## Calculated ionisation energy and minimum direct gap of films with (110) faces

For each of 9 films with (110) faces, the table gives ionisation energy and minimum direct gap. Values are results of PBE calculations carried out with PySCF 2.15.1. The calculations were performed on structures previously relaxed with PBEsol.

```
crystal       crystal structure                     film  ionisation energy (eV)  minimum direct gap (eV)
InAs(110)           zinc blende                    6.4 Å                     4.8                     0.91
InN(110)                      –  11 Å, In at the surface                     5.3                     0.49
ZnSe(110)           zinc blende                   10.0 Å                     5.5                     1.92
AlIn2N3(110)                  –  11 Å, Al at the surface                     5.2                     0.54
PbSe(110)             rock salt                   13.1 Å                     4.6                     0.82
PbS(110)              rock salt                   12.5 Å                     4.4                     1.05
ZnS(110)            zinc blende                   11.4 Å                     6.0                     2.43
BP(110)                       –   10 Å, P at the surface                     5.6                     1.54
TiNiSn(110)        half-Heusler                    4.1 Å                     4.1                     0.42
```

Crystals with a higher ionisation energy tend to have a larger minimum direct gap as well, though not in every case. A counterexample is InN(110) against PbS(110): its ionisation energy is higher (5.3 eV against 4.4 eV), but its minimum direct gap of 0.49 eV is smaller than the 1.05 eV of PbS(110). In this table the ionisation energy is highest for ZnS(110) and lowest for TiNiSn(110), with values of 6.0 eV and 4.1 eV.